### Computed ionisation energy, electron affinity and band gap for films with (001) faces

For 11 films with (001) faces, the ionisation energy, electron affinity and band gap were computed with RPBE in SIESTA 5.4.2, and the results appear in the table. The calculations started from structures that had already been relaxed with PBE.

```
crystal       crystal structure    film  ionisation energy (eV)  electron affinity (eV)  band gap (eV)
SrZrO3(001)                Pnma  11.7 Å                     5.3                   1.578          3.732
ScAlO3(001)                C2/m  19.2 Å                     5.8                   1.952          3.841
Ag2CO3(001)              P2_1/m  15.0 Å                     5.9                   4.987          0.890
MoPbO4(001)              I4_1/a   6.2 Å                     7.0                   3.876          3.078
MgTi2O5(001)               Cmcm  10.1 Å                     5.7                   3.542          2.162
Ag2Te(001)               P2_1/c   7.7 Å                     4.3                   3.612          0.643
ScTaO4(001)                P2/c  10.3 Å                     6.4                   3.112          3.303
CaSe(001)             rock salt  11.9 Å                     4.6                   2.138          2.478
Sc2AlN3(001)             I4/mmm  13.1 Å                     2.7                   2.482          0.200
HfO2(001)                P2_1/c   7.9 Å                     6.9                   2.513          4.368
HfSiO4(001)              I4_1/a   7.9 Å                     7.2                   2.628          4.562
```

Broadly, the crystals with the larger band gaps were also those with the higher ionisation energies. A counterexample came from SrZrO3(001) and Ag2CO3(001): with 3.732 eV the band gap of SrZrO3(001) was larger than the 0.890 eV of Ag2CO3(001), but its ionisation energy of 5.3 eV was lower than 5.9 eV. The band gap ranged from 0.200 eV for Sc2AlN3(001) to 4.562 eV for HfSiO4(001).